A table of point defects in crystals that contain selenium with their change in volume per atom and distance to the site's neighbours

The table below lists the change in volume per atom and distance to the site's neighbours of 15 point defects in crystals that contain selenium, all calculated with PET-OMat-S in UPET.

```
crystal     crystal structure                                                                defect  change in volume (%)  mean distance to neighbours (Å)
Sn2SeS3                  Imm2                                                                25% Al                 -4.92                             2.48
Cu2ZnSnSe4                I-4                                                                20% Ir                 -1.67                             2.41
CrAgSe2                   R3m    Co-doped, +1% biaxial strain in the (0001) plane, cell of 28 atoms                 -1.59                             2.54
Cd2HgTe2Se               P3m1                                            Mn-doped, cell of 24 atoms                 -1.32                             2.68
Ge2TeSe                  P3m1                                            Al-doped, cell of 36 atoms                 -1.13                             2.77
CdSe                 wurtzite                                                              12.5% Ti                 -1.00                             2.58
Zn4CdSe5                  R3m                                             S-doped, cell of 30 atoms                 -0.97                             2.49
SnPbSeS                   R3m                                            In-doped, cell of 28 atoms                 -0.54                             2.99
In4SeS5                    C2                                            Ge-doped, cell of 40 atoms                 -0.45                             2.63
Y2Se2S                  P-6m2    Bi-doped, −1% biaxial strain in the (0001) plane, cell of 35 atoms                 -0.26                             2.84
MnSe2O6                P2_1/c                                                              12.5% Sb                 -0.02                             1.96
Mg6TeSeS4                  P3                                                              5.56% Ag                  0.49                             2.59
BeSe              zinc blende                                                                3.7% I                  1.16                             2.51
ZnCdSe2                P6_3mc  Br-doped, −1.5% biaxial strain in the (0001) plane, cell of 32 atoms                  1.24                             2.81
Ga2Cu2SeS3                 C2                                                                25% Pd                  1.68                             2.42
```

Knowing the change in volume per atom of a crystal in this table tells us little about its distance to the site's neighbours. The change in volume per atom ranges from -4.92 % for Sn2SeS3 with 25% Al up to 1.68 % for Ga2Cu2SeS3 with 25% Pd. If we take the 3 crystals that contain tin, their change in volume per atom averages -2.38 %. For the rest of the table the average is -0.18 %.